The table lists the density, elastic constant C13 and Poisson's ratio of 12 crystals that contain gallium, calculated with PBEsol in VASP 6.6.1. Not all of these crystals need be makeable. Calculations of this kind do not decide that, and some exist only on paper.

```
crystal	structure	density (g/cm³)	C13 (GPa)	Poisson's ratio
Al2GaBN4	I-4	4.22	175	0.241
AlGa3O6	R3	5.85	128	0.296
YGaCu2O4	P-3m1	5.53	104	0.379
GaInCu2S4	I-42m	4.69	68	0.331
Ga3InP4	I-42m	4.36	58	0.255
Al2GaBiAs2	I-4m2	5.22	44	0.270
Ga2InSb2P	I-4m2	5.35	41	0.284
GaAlSb2	I-42d	4.87	39	0.262
Ga5InP6	P3m1	4.29	36	0.254
GaInAs2	R3m	5.45	33	0.274
GaIn3Sb2P2	R3m	5.27	31	0.289
GaBi	wurtzite	7.31	20	0.281
```

A higher density tends to go with a higher Poisson's ratio. Against this, GaInAs2 has a higher density than GaInCu2S4 (5.45 g/cm³ against 4.69 g/cm³) but a lower Poisson's ratio (0.274 against 0.331). The highest Poisson's ratio belongs to YGaCu2O4 (0.379), the lowest Poisson's ratio to Al2GaBN4 (0.241).